Calculated with AM05 in SIESTA 5.4.2, the volume per atom, formation energy and density of states near the Fermi level of 12 crystals that contain carbon are collected in the table below.

```json
[
  {"crystal": "In4C3 (R-3m)", "volume per atom (Å³)": 17.023, "formation energy (eV/atom)": 1.0099, "DOS within 0.2 eV of the Fermi level (states/eV per atom)": 0.05},
  {"crystal": "Si3Sn2C (Imm2)", "volume per atom (Å³)": 20.457, "formation energy (eV/atom)": 0.4588, "DOS within 0.2 eV of the Fermi level (states/eV per atom)": 0.13},
  {"crystal": "Si4C3 (R-3m)", "volume per atom (Å³)": 10.920, "formation energy (eV/atom)": 0.4352, "DOS within 0.2 eV of the Fermi level (states/eV per atom)": 0.21},
  {"crystal": "Na6SeC (P-6m2)", "volume per atom (Å³)": 22.909, "formation energy (eV/atom)": 0.1520, "DOS within 0.2 eV of the Fermi level (states/eV per atom)": 0.22},
  {"crystal": "SrAg4TeC (R3m)", "volume per atom (Å³)": 20.498, "formation energy (eV/atom)": 0.2577, "DOS within 0.2 eV of the Fermi level (states/eV per atom)": 0.24},
  {"crystal": "Ti3VWC5 (R3m)", "volume per atom (Å³)": 9.723, "formation energy (eV/atom)": -0.7082, "DOS within 0.2 eV of the Fermi level (states/eV per atom)": 0.31},
  {"crystal": "WSiC2 (P3m1)", "volume per atom (Å³)": 11.488, "formation energy (eV/atom)": 0.2321, "DOS within 0.2 eV of the Fermi level (states/eV per atom)": 0.39},
  {"crystal": "MoSiC2 (P3m1)", "volume per atom (Å³)": 11.458, "formation energy (eV/atom)": 0.1996, "DOS within 0.2 eV of the Fermi level (states/eV per atom)": 0.43},
  {"crystal": "TaNb2CN2 (Cm)", "volume per atom (Å³)": 10.842, "formation energy (eV/atom)": -1.0884, "DOS within 0.2 eV of the Fermi level (states/eV per atom)": 0.43},
  {"crystal": "TiNbCN (P3m1)", "volume per atom (Å³)": 10.660, "formation energy (eV/atom)": -0.9629, "DOS within 0.2 eV of the Fermi level (states/eV per atom)": 0.45},
  {"crystal": "TaNb2P2C (Cm)", "volume per atom (Å³)": 14.220, "formation energy (eV/atom)": -0.6643, "DOS within 0.2 eV of the Fermi level (states/eV per atom)": 0.59},
  {"crystal": "La6InHgC2 (P4/mmm)", "volume per atom (Å³)": 27.465, "formation energy (eV/atom)": -0.2932, "DOS within 0.2 eV of the Fermi level (states/eV per atom)": 0.95}
]
```

Where density of states near the Fermi level is higher, formation energy is usually lower. Compare La6InHgC2 with TaNb2CN2. The density of states near the Fermi level of La6InHgC2 is higher (0.95 states/eV per atom against 0.43 states/eV per atom), yet its formation energy (-0.2932 eV/atom) is higher than that of TaNb2CN2 (-1.0884 eV/atom).